## Calculated substitution energy and distance to the site's neighbours for carbon-doped crystals

The table lists substitution energy and distance to the site's neighbours for 6 carbon-doped crystals, calculated with PET-MAD-S 1.6 in UPET.

| crystal | crystal structure | defect | substitution energy (eV) | mean distance to neighbours (Å) |
|---|---|---|---|---|
| Hf8N5 | P-4m2 | C-doped, cell of 26 atoms | 1.534 | 2.244 |
| Sc3AlN4 | Cmmm | C-doped, cell of 32 atoms | 3.953 | 2.191 |
| MoN | P6_3/mmc | C-doped, cell of 32 atoms | 0.535 | 2.142 |
| Mn2B | I4/mcm | C-doped, cell of 24 atoms | 1.740 | 2.125 |
| WB4 | Immm | C-doped, +1.5% biaxial strain in the (001) plane, cell of 40 atoms | 2.057 | 1.875 |
| MoB2 | P6/mmm | C-doped, cell of 24 atoms | 1.639 | 1.646 |

In distance to the site's neighbours, the table spans from C-doped MoB2, at 1.646 Å, up to C-doped Hf8N5, at 2.244 Å. No clear connection between distance to the site's neighbours and substitution energy can be seen among these crystals. Among the 3 crystals that contain boron, the distance to the site's neighbours averages 1.882 Å. For the remaining crystals, the average is 2.192 Å.

The defect energies are given for neutral defects, with atoms exchanged with the pure elements.